**Table of crystals that contain antimony with bulk modulus, longitudinal speed of sound and density**

The numbers below are calculated, not measured: bulk modulus, longitudinal speed of sound and density for 18 crystals that contain antimony, obtained with PET-OMat-S in UPET.

```
crystal,bulk modulus (GPa),longitudinal speed of sound (km/s),density (g/cm³)
Mg6SbAs2P (Fmm2),43.2,5.111,2.986
Li6Sb2Se3S3 (P1),20.4,3.614,3.313
Al4SbAs2P (Amm2),63.3,5.628,3.488
Al3Sb2As (Cc),53.5,4.908,3.976
MgSnSbP (I2_12_12_1),41.6,4.106,4.070
AlGaIn2Sb4 (Cm),40.2,3.708,5.079
Ga4Sb3P (P-43m),49.8,4.226,5.082
In8Ge2Sb4SeS (Amm2),39.6,3.514,5.172
Ga3In4Sb4As3 (Cm),44.0,3.794,5.340
ZnGeSb2 (I-42d),43.0,3.639,5.346
CdSnSb2 (I-42d),37.9,3.161,5.426
Sr2VSbO6 (Fm-3m),151.2,6.483,5.655
InBSbN (R3m),82.9,4.798,6.117
Ga2InSbN2 (Imm2),77.0,4.509,6.295
La4Bi3Sb (Pm-3m),47.0,3.248,7.416
MnNi2Sb (P4_2/mmc),120.6,4.351,8.487
ZrRuSb (P31m),136.5,4.826,8.983
In2Ni6BiSb (Pmm2),117.1,4.333,9.321
```

As a rough rule, crystals with a higher bulk modulus here also tend to have a higher longitudinal speed of sound, though not in every case. In2Ni6BiSb and Mg6SbAs2P go against the trend. The bulk modulus is higher for In2Ni6BiSb (117.1 GPa versus 43.2 GPa), but the longitudinal speed of sound of In2Ni6BiSb (4.333 km/s) is lower than that of Mg6SbAs2P (5.111 km/s). The bulk modulus hardly separates Mg6SbAs2P (43.2 GPa) from ZnGeSb2 (43.0 GPa), but the longitudinal speed of sound does: 5.111 km/s for the first and 3.639 km/s for the second.